Each row of the table is one of 7 crystals that contain hafnium. The columns give the formation energy and elastic constant C12. These are results of MACE-MPA-0 calculations in MACE.

| crystal | formation energy (eV/atom) | C12 (GPa) |
|---|---|---|
| ZrHfWC (P-6m2) | -0.2817 | 288.2 |
| HfTiNbN3 (I4mm) | -1.5164 | 255.0 |
| Hf2TaAlO8 (I-4) | -3.3653 | 189.7 |
| Hf3NbC4 (Pm-3m) | -0.9180 | 141.7 |
| ZrHfPb2O6 (P4/mmm) | -2.6211 | 134.9 |
| HfS2O6 (Pa-3) | -2.0865 | 48.6 |
| HfSnTe4 (I-4) | -0.2978 | 3.6 |

For these crystals, knowing the formation energy does not help to guess the elastic constant C12. No crystal in the table has an elastic constant C12 above that of ZrHfWC, which is 288.2 GPa. No crystal has one below that of HfSnTe4, which is 3.6 GPa.

Keep in mind that some of these crystals exist only on paper. The calculations do not show which of them can be made.